**Table of Fermi velocity and density of states near the Fermi level, crystals of three elements**

For 9 crystals of three elements, the Fermi velocity and density of states near the Fermi level were calculated in Quantum ESPRESSO 7.5 with LDA. The results are tabulated here. Mean atomic mass: from the formula, not computed.

\begin{tabular}{lrrr}
\hline
crystal & mean Fermi velocity (×10⁵ m/s) & mean atomic mass (u) & DOS within 0.2 eV of the Fermi level (states/eV per atom) \\
\hline
MnFe2Ge (Heusler) & 1.366 & 59.8 & 1.010 \\
Cr2TeSe (P4mm) & 2.098 & 77.6 & 0.958 \\
CdNiPt2 (C2/m) & 3.341 & 140.3 & 0.977 \\
MgCdTe2 (P4/mmm) & 4.639 & 98.0 & 0.281 \\
CaHfPt2 (Amm2) & 4.648 & 152.2 & 0.507 \\
PdPTe (Cm) & 7.552 & 88.3 & 0.424 \\
In2SbP (Cm) & 8.343 & 95.6 & 0.411 \\
Al2SbP (Cm) & 9.006 & 51.7 & 0.357 \\
Ga2SbP (Cm) & 9.127 & 73.0 & 0.348 \\
\hline
\end{tabular}

Range of the Fermi velocity: from 1.366 ×10⁵ m/s for MnFe2Ge to 9.127 ×10⁵ m/s for Ga2SbP. A higher Fermi velocity mostly goes with a lower density of states near the Fermi level in this table. In2SbP runs against this: its Fermi velocity is higher than that of MgCdTe2 (8.343 ×10⁵ m/s against 4.639 ×10⁵ m/s), yet its density of states near the Fermi level is higher (0.411 states/eV per atom against 0.281 states/eV per atom).